Summary of gap between filled and empty levels and distance to the site's neighbours for potassium-doped crystals

For 12 potassium-doped crystals we calculated the gap between filled and empty levels and distance to the site's neighbours with PBEsol in GPAW 26.7.0. The values are set out in the following table.

| crystal | crystal structure | defect | gap between filled and empty levels (eV) | mean distance to neighbours (Å) |
|---|---|---|---|---|
| CsRbNaScF6 | F-43m | K-doped, cell of 40 atoms | 7.107 | 3.004 |
| NaLi2H3 | P-3m1 | K-doped, cell of 54 atoms | 3.713 | 2.449 |
| RbMgH3 | cubic perovskite | K-doped, cell of 40 atoms | 2.159 | 2.843 |
| Rb2SnBr6 | Fm-3m | K-doped, cell of 36 atoms | 1.114 | 3.736 |
| CsSi | I4_1/acd | K-doped, cell of 32 atoms | 1.099 | 3.755 |
| LiGa2AgTe4 | I-4 | K-doped, cell of 32 atoms | 1.063 | 3.131 |
| Cs2P3 | Fmmm | K-doped, cell of 30 atoms | 0.695 | 3.473 |
| BaZrO3 | cubic perovskite | K-doped, cell of 35 atoms | 0.000 | 3.010 |
| SrB4S7 | Pmn2_1 | K-doped, cell of 48 atoms | 0.000 | 3.271 |
| SrB6 | Pm-3m | K-doped, cell of 56 atoms | 0.000 | 3.075 |
| BaSrCa2Sn2 | Pmn2_1 | K-doped, cell of 24 atoms | 0.000 | 3.384 |
| Ba3CdF8 | Pm | K-doped, cell of 24 atoms | 0.000 | 2.835 |

A similar distance to the site's neighbours does not guarantee a similar gap between filled and empty levels. K-doped CsRbNaScF6 (3.004 Å) and K-doped BaZrO3 (3.010 Å) have gaps between filled and empty levels of 7.107 eV and 0.000 eV respectively. For this set of crystals, knowing the distance to the site's neighbours gives little guide to the gap between filled and empty levels. Averaged over the 3 crystals that contain rubidium, the gap between filled and empty levels is 3.460 eV. For the others the mean is 0.730 eV.